**Data on elastic constant C11, volume per atom and maximum zone-centre phonon frequency without LO shift for crystals of space group P6_3/mmc**

Values of elastic constant C11, volume per atom and maximum zone-centre phonon frequency without LO shift are given for 17 crystals of space group P6_3/mmc. All were calculated with LDA in CP2K.

| crystal | C11 (GPa) | volume per atom (Å³) | max. phonon at Γ, no LO shift (cm⁻¹) |
|---|---|---|---|
| CsHgSb | 65.8 | 37.856 | 132 |
| InTe | 57.5 | 34.504 | 210 |
| Sn | 86.6 | 32.932 | 199 |
| GaTe | 80.6 | 29.347 | 292 |
| InSe | 70.8 | 28.448 | 232 |
| InS | 83.3 | 25.176 | 299 |
| MoTe2 | 137.2 | 24.775 | 292 |
| GaSe | 102.6 | 23.703 | 313 |
| Ge | 151.8 | 21.820 | 297 |
| GaS | 125.7 | 20.652 | 369 |
| AlInS3 | 126.5 | 19.977 | 457 |
| MoSe2 | 191.9 | 19.682 | 356 |
| Si | 194.4 | 19.556 | 515 |
| GaCuS2 | 107.0 | 18.578 | 476 |
| MoS2 | 252.0 | 16.930 | 478 |
| Ni2Sn | 275.2 | 13.027 | 269 |
| BN | 904.1 | 8.782 | 1398 |

A larger volume per atom mostly goes with a lower elastic constant C11 in this set. Against the trend, Ge, although its volume per atom (21.820 Å³) is larger than that of GaCuS2 (18.578 Å³), has an elastic constant C11 of 151.8 GPa, which is higher than the 107.0 GPa of GaCuS2. InTe has the lowest elastic constant C11 in the table, at 57.5 GPa. The highest elastic constant C11, 904.1 GPa, is found for BN.

Volumes from LDA tend to be slightly smaller than measured ones, so the densities are slightly too high.